## Crystals that contain silicon: mean nearest-neighbour distance, formation energy and density

Calculations with PBEsol in VASP 6.6.1 give the mean nearest-neighbour distance, formation energy and density of the 10 crystals that contain silicon listed here. The mean atomic mass requires no calculation beyond the formula, so it is not a computed result.

```
crystal       structure  mean nearest-neighbour distance (Å)  mean atomic mass (u)  formation energy (eV/atom)  density (g/cm³)
TiSi3O8            Fmm2                                 1.63                    22                     -2.9104             1.86
Si4Ge                C2                                 2.36                    37                      0.0052             2.99
YAl2SiGe           P3m1                                 2.59                    49                     -0.4336             4.05
Si3Ge5Sn2          Imm2                                 2.44                    68                      0.0465             4.77
TiW3Si2C6          P31m                                 1.94                    61                      0.3067             8.42
Co2PtRuSi4           Pm                                 2.30                    66                     -0.6729             8.63
HfVSiN              R3m                                 2.21                    68                     -0.9391             8.71
Pd7PtSi4           Pmm2                                 2.45                    88                     -0.6088            10.37
Ti3Pt3Si2Ge       P-62m                                 2.49                    95                     -0.9513            10.60
Cd2Au3Pd2Si3       P2/m                                 2.56                   111                     -0.1862            10.78
```

The mean atomic mass generally follows the density. A higher density usually comes with a higher mean atomic mass, though not in every case. One counterexample is Co2PtRuSi4, whose density of 8.63 g/cm³ is higher than that of Si3Ge5Sn2 (4.77 g/cm³), although its mean atomic mass, 66 u, is lower than the 68 u of Si3Ge5Sn2. Although its atoms are heavier, Si3Ge5Sn2 is the less dense of the two because they take up more room, with a volume per atom of 23.823 Å³ against 12.662 Å³ for Co2PtRuSi4. Density is the mean atomic mass divided by the volume per atom, so the extra volume accounts for the result. The highest density in the table belongs to Cd2Au3Pd2Si3 (10.78 g/cm³), the lowest to TiSi3O8 (1.86 g/cm³).